Calculated minimum direct gaps for crystals that contain oxygen

Below, the minimum direct gaps of 8 crystals that contain oxygen are shown. These values were obtained from RPBE calculations in GPAW 26.7.0. Before these calculations, the structures had been relaxed with PBE. The column of mean atomic mass comes from the formula, not from the calculations. The calculations leave open whether all of these crystals can be made. Some are known only on paper.

| crystal | minimum direct gap (eV) | mean atomic mass (u) |
|---|---|---|
| Sr2TiSnO6 (P4/mmm) | 2.99 | 44 |
| Ba3HfTi2O9 (Pmm2) | 2.60 | 55 |
| ZnCdSn2O6 (R3) | 1.29 | 51 |
| SiO2 (P6_3/mmc) | 5.44 | 20 |
| Sr2ScTaO6 (P4/mmm) | 1.58 | 50 |
| TiSi2O6 (C222) | 4.02 | 22 |
| PbZrO3 (P4mm) | 2.74 | 69 |
| MgTeO (R3) | 0.60 | 56 |

On the whole, the mean atomic mass is lower in crystals whose minimum direct gap is larger. The trend is not without exceptions. PbZrO3 is an exception. Its minimum direct gap is larger than that of ZnCdSn2O6 (2.74 eV against 1.29 eV). Yet its mean atomic mass, 69 u, is higher than that of ZnCdSn2O6, 51 u.